The 7 crystals of space group P-6m2 that contain bromine in the table were treated with r2SCAN in GPAW, and their band gaps are given as calculated. The crystal structures had been relaxed beforehand with PBEsol. Unlike the other columns, the mean atomic mass comes from the formula, not from the calculations.

| crystal | mean atomic mass (u) | band gap (eV) |
|---|---|---|
| Ca2AsBr | 58.7 | 1.61 |
| Fe2AsBr | 66.6 | 0.00 |
| Rb4PBr | 75.5 | 0.40 |
| Rb2Mg2I3Br3 | 84.0 | 4.10 |
| CsRbMg2I3Br3 | 88.7 | 4.19 |
| Cs2Mg2I3Br3 | 93.5 | 4.36 |
| Tl3IBr2 | 150.0 | 2.06 |

Crystals with a higher mean atomic mass tend to have a larger band gap as well. Tl3IBr2 is an exception: its mean atomic mass is higher than that of CsRbMg2I3Br3 (150.0 u against 88.7 u), yet its band gap is smaller (2.06 eV against 4.19 eV). At the top of the band gap scale stands Cs2Mg2I3Br3 with 4.36 eV, at the bottom Fe2AsBr with 0.00 eV.